PBEsol calculations performed in VASP 6.6.1 provide the volume per atom and lattice parameter c of the 6 crystals of space group P31m that contain lead collected here.

| crystal | volume per atom (Å³) | c (Å) |
|---|---|---|
| Si5PbC6 | 11.373 | 5.2161 |
| Si3Ge2PbC6 | 11.951 | 5.3120 |
| Si3GePb2C6 | 12.914 | 5.4710 |
| PtPb2 | 24.966 | 5.9702 |
| Pb3SeS2 | 32.584 | 6.0079 |
| Hg3Pb3TeSe2S3 | 31.530 | 8.2255 |

A larger lattice parameter c is, for most entries, accompanied by a larger volume per atom. The trend does not hold for Hg3Pb3TeSe2S3 and Pb3SeS2. Although the lattice parameter c of Hg3Pb3TeSe2S3, 8.2255 Å, is larger than that of Pb3SeS2, 6.0079 Å, the volume per atom of Hg3Pb3TeSe2S3 (31.530 Å³) is smaller than that of Pb3SeS2 (32.584 Å³). The largest volume per atom in the table belongs to Pb3SeS2 (32.584 Å³), the smallest volume per atom to Si5PbC6 (11.373 Å³).